So far I have finished 7 crystals with the rock-salt structure that contain selenium. The table shows their band gap, density and lattice parameter a, all calculated with LAK in VASP.

\begin{tabular}{lrrr}
\hline
crystal & band gap (eV) & density (g/cm³) & a (Å) \\
\hline
BiSe & 0.00 & 7.751 & 6.272 \\
PbSe & 1.16 & 7.575 & 6.305 \\
SbSe & 0.00 & 5.886 & 6.096 \\
YSe & 0.00 & 5.627 & 5.830 \\
BaSe & 2.48 & 4.699 & 6.737 \\
SrSe & 2.87 & 4.376 & 6.323 \\
MgSe & 2.60 & 4.132 & 5.496 \\
\hline
\end{tabular}

Broadly, a crystal with a higher density has a smaller band gap in these results. I note an exception in PbSe compared with YSe: its density is higher (7.575 g/cm³ versus 5.627 g/cm³), while its band gap is larger (1.16 eV versus 0.00 eV).